This table lists the gap between filled and empty levels and maximum atomic spin moment of 8 point defects in crystals that contain nitrogen. The values were calculated with r2SCAN in the unnamed plane-wave code.

| crystal | crystal structure | defect | gap between filled and empty levels (eV) | max. spin moment of an atom (μB) |
|---|---|---|---|---|
| Mg2PN3 | Cmc2_1 | Mn-doped, cell of 48 atoms | 2.88 | 4.13 |
| GaN | wurtzite | Rh-doped, cell of 36 atoms | 0.00 | 1.12 |
| InN | wurtzite | In vacancy, cell of 35 atoms | 0.00 | 0.64 |
| Al5In3N8 | Pm | Ti-doped, cell of 32 atoms | 0.00 | 0.59 |
| SiGe3Sn2N8 | R3m | Sn vacancy (6-fold site), cell of 27 atoms | 0.00 | 0.55 |
| Sc4AlInN6 | C2/m | F interstitial, cell of 49 atoms | 0.77 | 0.53 |
| AlGaB4N6 | Cm | N vacancy (site 6 of 6), cell of 35 atoms | 0.17 | 0.09 |
| AlN | wurtzite | Al interstitial, cell of 49 atoms | 0.59 | 0.05 |

In this table, the maximum atomic spin moment and the gap between filled and empty levels are not clearly related.